## Films that contain copper and their calculated electron affinity and band gap

For 9 films that contain copper, the electron affinity and band gap were obtained from LDA calculations in CP2K and are collected in the following table. The crystal structures had been relaxed beforehand with PBE.

| crystal | crystal structure | film | electron affinity (eV) | band gap (eV) |
|---|---|---|---|---|
| CuAsS(010) | Pnma | 5.7 Å | 4.2 | 0.9 |
| Cu2HgI4(101) | I-42m | 11.1 Å | 4.5 | 0.9 |
| Cu3AgO2(0001) | R-3m | 9.4 Å | 5.0 | 0.9 |
| GaCuSe2(110) | I-42d | 8.0 Å | 4.4 | 0.9 |
| LaInCu2O4(010) | C2/m | 3.6 Å | 3.8 | 1.6 |
| AlIn2Cu3O6(010) | C2/m | 4.8 Å | 4.5 | 0.2 |
| GaCuSeS(010) | Cc | 7.8 Å | 4.3 | 1.1 |
| AlInCu2O4(11-20) | P-3m1 | 7.8 Å | 4.8 | 0.2 |
| Cu3Ag2BrCl4(11-20) | R3m | 3.9 Å | 4.2 | 1.0 |

A larger electron affinity is generally accompanied by a smaller band gap, although the trend is not strict. Contrary to this tendency, Cu3AgO2(0001) has a larger electron affinity than AlIn2Cu3O6(010) (5.0 eV against 4.5 eV), while its band gap is larger (0.9 eV against 0.2 eV). Among the crystals considered, Cu3AgO2(0001) has the largest electron affinity, at 5.0 eV, while the smallest electron affinity, 3.8 eV, is obtained for LaInCu2O4(010).